## Calculated mean nearest-neighbour distance, density of states near the Fermi level and formation energy of crystals that contain rhodium

The following 12 crystals that contain rhodium are listed with their mean nearest-neighbour distance, density of states near the Fermi level and formation energy, as calculated with r2SCAN in the program VASP 6.6.1.

| crystal | structure | mean nearest-neighbour distance (Å) | DOS within 0.2 eV of the Fermi level (states/eV per atom) | formation energy (eV/atom) |
|---|---|---|---|---|
| RhRu9 | P-6m2 | 2.637 | 0.828 | 0.00 |
| In6Rh | P4/mmm | 2.902 | 0.445 | -0.14 |
| PtRhMo6 | P4/mmm | 2.778 | 0.897 | 0.01 |
| Li2InRh | F-43m | 2.716 | 0.341 | -0.41 |
| CuRhAs | P-62m | 2.494 | 0.405 | -0.21 |
| Al3Rh | P-6m2 | 2.607 | 0.435 | -0.41 |
| Al2NiRh | P4/mmm | 2.516 | 0.406 | -0.91 |
| Al3NiCuRh | Amm2 | 2.512 | 0.316 | -0.70 |
| PtRhSi | half-Heusler | 2.435 | 0.317 | -0.86 |
| LiLa2Rh2 | P4/mbm | 2.914 | 0.688 | -0.56 |
| Al3Rh | R-3m | 2.603 | 0.432 | -0.43 |
| NbGaRhRu | P4mm | 2.625 | 0.639 | -0.50 |

The mean nearest-neighbour distance ranges from 2.435 Å for PtRhSi to 2.914 Å for LiLa2Rh2. There is a tendency for a larger mean nearest-neighbour distance to go with a higher density of states near the Fermi level. The trend does not hold everywhere. Compared with RhRu9, In6Rh has a larger mean nearest-neighbour distance (2.902 Å against 2.637 Å), but its density of states near the Fermi level is lower (0.445 states/eV per atom against 0.828 states/eV per atom). Likewise, the density of states near the Fermi level of Li2InRh is lower than that of Al3Rh (P-6m2) (0.341 states/eV per atom and 0.435 states/eV per atom), even though Li2InRh has a larger mean nearest-neighbour distance (2.716 Å and 2.607 Å). For In6Rh the mean nearest-neighbour distance is 2.902 Å and for LiLa2Rh2 it is 2.914 Å, almost the same. Their density of states near the Fermi level, at 0.445 states/eV per atom and 0.688 states/eV per atom, is clearly different.